The density and volume per atom in the following table are calculated values. They were obtained with PBEsol+D3(BJ) in VASP for 9 crystals of space group P6/mmm. The mean atomic mass in the table is not a result of the calculations. It follows directly from the chemical formula.

\begin{tabular}{lrrr}
\hline
crystal & density (g/cm³) & mean atomic mass (u) & volume per atom (Å³) \\
\hline
Hf & 14.4 & 178.5 & 20.59 \\
HfB2 & 11.6 & 66.7 & 9.51 \\
NbB2 & 7.1 & 38.2 & 8.87 \\
Ge & 6.8 & 72.6 & 17.68 \\
ZrB2 & 6.3 & 37.6 & 9.85 \\
SiTe & 5.8 & 77.8 & 22.33 \\
Ti & 5.1 & 47.9 & 15.58 \\
La2O3 & 4.9 & 65.2 & 21.93 \\
TiB2 & 4.7 & 23.2 & 8.16 \\
\hline
\end{tabular}

On the whole, the mean atomic mass rises with the volume per atom: where the volume per atom is larger, the mean atomic mass is mostly higher too. Ti and HfB2 go against this tendency. The volume per atom is 15.58 Å³ for Ti and 9.51 Å³ for HfB2, so it is larger for Ti, but the mean atomic mass of Ti is lower: 47.9 u compared with 66.7 u. Among the crystals in the table, 4 contain boron. Their mean volume per atom is 9.10 Å³, compared with 19.62 Å³ for all others.